# Table of defect formation energy and gap between filled and empty levels: point defects in crystals that contain selenium

This table holds defect formation energy and gap between filled and empty levels of 9 point defects in crystals that contain selenium. Each value is an r2SCAN result from VASP 6.6.1.

```
crystal       crystal structure                                                   defect  defect formation energy (eV)  gap between filled and empty levels (eV)
GaCuSiSe4                   I-4                             Cu vacancy, cell of 34 atoms                         0.952                                      0.00
Zn2BeTeSe2                 P3m1              Zn vacancy (next to 4 Se), cell of 23 atoms                         3.269                                      0.00
Sn2Pb3Te4Se                 R3m               Pb vacancy (site 2 of 3), cell of 29 atoms                         1.562                                      0.00
In4SeS5                      C2         Se-on-S antisite (site 3 of 3), cell of 40 atoms                         0.231                                      0.72
ZrPtSn2Se4S4                  –                      Sn vacancy, sheet, cell of 35 atoms                         3.613                                      0.73
Zn3TeSeS                   P3m1                         S interstitial, cell of 37 atoms                         1.380                                      0.78
ZnCd3Se4                  P-43m                      Cd-on-Zn antisite, cell of 32 atoms                         0.156                                      1.17
Cd4SeS3                    P3m1         Se-on-S antisite (site 1 of 3), cell of 32 atoms                         0.127                                      1.28
Sn2SeS3                       –  Se-on-S antisite (site 1 of 3), sheet, cell of 36 atoms                         0.125                                      1.29
```

Mostly, the gap between filled and empty levels is smaller in crystals whose defect formation energy is higher. Against the trend, the Sn vacancy in ZrPtSn2Se4S4 has a higher defect formation energy than the Cu vacancy in GaCuSiSe4, 3.613 eV against 0.952 eV, and a gap between filled and empty levels that is larger, 0.73 eV against 0.00 eV. Of the crystals listed, 5 contain sulfur. For them the gap between filled and empty levels averages 0.96 eV. The remaining crystals average 0.29 eV. All defects here are neutral, and atoms are exchanged with the pure elements.